# A table of surface energy and ionisation energy for films with (010) faces

For 11 films with (010) faces we calculated the surface energy and ionisation energy with PBEsol, using GPAW 26.7.0, and the results are collected in the table below.

| crystal | crystal structure | film | surface energy (J/m²) | ionisation energy (eV) |
|---|---|---|---|---|
| MgGeAs2(010) | Pna2_1 | 12.6 Å | 0.54 | 5.208 |
| AlGa2As3(010) | Imm2 | 6.0 Å | 0.72 | 5.245 |
| PdSeS(010) | P2_1/c | 5.8 Å | 0.42 | 5.218 |
| Mg2SnS3(010) | Immm | 13.7 Å | 0.26 | 4.345 |
| CuAgS(010) | Cmcm | 13.5 Å | 0.43 | 4.836 |
| AlGaInSb3(010) | Imm2 | 8.9 Å | 0.55 | 4.525 |
| Li2ScBiS4(010) | C2/m | 9.4 Å | 0.75 | 5.110 |
| RbK2Cl3(010) | Immm | 9.5 Å | 0.12 | 6.157 |
| Ga2In2SbAs3(010) | Cm | 6.3 Å | 0.56 | 4.872 |
| AlGa2In2As5(010) | Cm | 6.2 Å | 0.68 | 5.116 |
| Ge2SiN4(010) | P2_1/m | 7.6 Å | 2.36 | 5.939 |

The ionisation energy is highest for RbK2Cl3(010) (6.157 eV) and lowest for Mg2SnS3(010) (4.345 eV). Within this table, the ionisation energy and the surface energy show no clear relation to each other.